For each of 6 sheets that contain hydrogen, the table gives the ionisation energy and band gap, computed with HSE06@PBE using the GPAW code. Before any of these values were calculated, the structures were relaxed using r2SCAN+D3(BJ).

| crystal | form | ionisation energy (eV) | band gap (eV) |
|---|---|---|---|
| CdH2O2 | 4 layers | 5.56 | 3.5 |
| SnH4N2F2 | 2 layers | 6.81 | 4.8 |
| SiH | 4 layers | 5.52 | 2.8 |
| LiHO | 4 layers | 6.34 | 5.5 |
| AlHO2 | 2 layers | 6.97 | 6.0 |
| CaH2O2 | 2 layers | 6.25 | 5.4 |

Of all the crystals here, AlHO2 has the highest ionisation energy, at 6.97 eV, and SiH the lowest ionisation energy, at 5.52 eV. The ionisation energy and the band gap move together for most of these crystals, a higher ionisation energy generally coming with a larger band gap. The trend is not without exceptions. The ionisation energy of SnH4N2F2 is higher than that of LiHO, 6.81 eV compared with 6.34 eV, but the band gap of SnH4N2F2 is smaller: 4.8 eV against 5.5 eV.